The table lists the layer spacing and interlayer binding energy of 6 sheets that contain bismuth, as calculated with PET-OMAD-S+D3(BJ) in UPET 0.3.1.

| crystal | form | layer spacing (Å) | binding energy of the two layers (J/m²) |
|---|---|---|---|
| InBiTe2Se | parallel, Te over Se | 9.4124 | 0.710 |
| BiSbTe2S | parallel, Te over S | 9.4931 | 0.673 |
| Bi2Te2Se | parallel, Te over Bi | 9.9891 | 0.614 |
| ScBiTeSe2 | parallel, Te over Se | 10.2744 | 0.451 |
| BiSbTe3 | turned 180°, Te over Te | 10.9486 | 0.392 |
| Bi2S3 | turned 180°, S over S | 9.8400 | 0.326 |

Where the interlayer binding energy is higher, the layer spacing is mostly smaller. Against the trend, a higher interlayer binding energy is found for ScBiTeSe2 than for Bi2S3 (0.451 J/m² and 0.326 J/m²), whereas the layer spacing of ScBiTeSe2 is larger: 10.2744 Å, compared with 9.8400 Å. The interlayer binding energy ranges from 0.326 J/m² for Bi2S3 to 0.710 J/m² for InBiTe2Se.